**Calculated minimum direct gaps of crystals that contain copper**

For 15 crystals that contain copper, the minimum direct gaps were calculated with WC using FLEUR MaX-R8.1. The results are tabulated below. The crystal structures had been relaxed with PBEsol before these calculations. The mean atomic mass in the table was not a calculated result but followed from the formula.

```
crystal     structure  mean atomic mass (u)  minimum direct gap (eV)
CuScO2           R-3m                 35.12                    2.191
LuCuS2           P3m1                 75.66                    1.794
ScGaCu2O4       P-3m1                 38.22                    1.528
TaCu3Te4        P-43m                110.25                    1.515
CuH          wurtzite                 32.28                    1.440
BaCuSeF        P4/nmm                 74.71                    1.334
ScInCu2O4        C2/m                 43.86                    1.234
CaCu2SiTe4      I-42m                 88.21                    1.173
AlCuAs2P2          C2                 50.39                    1.117
ScInCu2O4       P-3m1                 43.86                    1.076
AlIn2Cu3O6      P-3m1                 45.27                    0.972
ScIn2Cu3O6      P-3m1                 46.77                    0.845
GaIn2Cu3O6      P-3m1                 48.83                    0.829
Cu2O            Pn-3m                 47.70                    0.559
KCu3S2           C2/m                 48.98                    0.494
```

The minimum direct gap and the mean atomic mass showed no evident connection across these crystals. The minimum direct gap hardly differed between ScGaCu2O4 (1.528 eV) and TaCu3Te4 (1.515 eV), while the mean atomic mass did: 38.22 u against 110.25 u. Across the table, the minimum direct gap ranged from 0.494 eV for KCu3S2 to 2.191 eV for CuScO2.